# Density of states near the Fermi level and net spin moment per atom in films with (0001) faces that contain cobalt

The table holds calculated density of states near the Fermi level and net spin moment per atom. It covers 10 films with (0001) faces that contain cobalt. The calculations used PBE in FLEUR. The atomic positions and cells were relaxed with PBEsol before this step.

| crystal | crystal structure | film | DOS within 0.2 eV of the Fermi level (states/eV per atom) | net moment per atom (μB) |
|---|---|---|---|---|
| CoCu(0001) | – | 8 Å, Cu at the surface | 0.53 | 0.8 |
| Co2Cu5(0001) | – | 14 Å, Co at the surface | 0.73 | 0.5 |
| Co(0001) | P6_3/mmc | 4.0 Å | 0.78 | 1.7 |
| Co3Cu2(0001) | – | 10 Å, Cu at the surface | 0.80 | 1.0 |
| FeCo(0001) | – | 8 Å, Fe at the surface | 1.21 | 2.0 |
| FeCo2(0001) | – | 12 Å, Co at the surface | 1.26 | 1.9 |
| FeCoIr(0001) | – | 12 Å, Ir at the surface | 1.30 | 1.2 |
| CoRu(0001) | – | 9 Å, Co at the surface | 1.32 | 0.8 |
| Co2Rh3(0001) | – | 11 Å, Co at the surface | 1.62 | 0.9 |
| Co3Ru(0001) | P6_3/mmc | 8.0 Å | 1.82 | 1.0 |

There is no clear link between the density of states near the Fermi level and the net spin moment per atom in these data.